Crystals with the zinc-blende structure: mean nearest-neighbour distance and maximum zone-centre phonon frequency without LO shift

Calculations with PET-OMat-S, performed in UPET, provide the mean nearest-neighbour distance and maximum zone-centre phonon frequency without LO shift of 9 crystals with the zinc-blende structure, which are shown in the table.

```
crystal  mean nearest-neighbour distance (Å)  max. phonon at Γ, no LO shift (cm⁻¹)
MnN                                     1.86                                550.80
CuO                                     1.96                                326.97
MgO                                     2.00                                488.98
TiC                                     2.05                                554.15
InN                                     2.19                                433.82
GdN                                     2.31                                406.18
CuCl                                    2.34                                135.33
GaGe                                    2.52                                166.17
ZnTe                                    2.68                                166.08
```

Crystals with a larger mean nearest-neighbour distance tend to have a lower maximum zone-centre phonon frequency without LO shift, although the relation is not strict. Not every pair follows this rule. With 2.05 Å against 1.96 Å, TiC has a larger mean nearest-neighbour distance than CuO, but its maximum zone-centre phonon frequency without LO shift is higher: 554.15 cm⁻¹ compared with 326.97 cm⁻¹.